### Table of calculated lattice parameter a, Debye temperature, heat capacity at 300 K and elastic constant C12: crystals of the CsCl type

The following table gives the lattice parameter a, Debye temperature, heat capacity at 300 K and elastic constant C12 of 11 crystals of the CsCl type, as calculated in UPET with PET-OMAD-S.

| crystal | a (Å) | elastic Debye temperature (K) | isobaric heat capacity at 300 K (J/(K·mol of atoms)) | C12 (GPa) |
|---|---|---|---|---|
| CsI | 4.502 | 120.9 | 27 | 5.59 |
| MgTl | 3.610 | 133.4 | 26 | 30.88 |
| CaHg | 3.718 | 189.2 | 25 | 28.28 |
| InNi | 3.101 | 272.6 | 25 | 113.14 |
| LiTl | 3.416 | 166.6 | 25 | 25.54 |
| YRh | 3.380 | 244.3 | 25 | 94.35 |
| ZrOs | 3.248 | 338.0 | 24 | 134.11 |
| TiMo | 3.126 | 204.6 | 24 | 135.71 |
| TiOs | 3.061 | 401.7 | 23 | 147.62 |
| AlRu | 2.974 | 492.4 | 22 | 157.15 |
| FeSi | 2.733 | 654.6 | 22 | 168.35 |

In most cases, a higher elastic constant C12 goes together with a smaller lattice parameter a. Comparing MgTl with LiTl shows an exception. The elastic constant C12 of MgTl is higher (30.88 GPa against 25.54 GPa), while its lattice parameter a is larger (3.610 Å against 3.416 Å). At the upper end of the elastic constant C12 values is FeSi, with 168.35 GPa. At the lower end is CsI, with 5.59 GPa.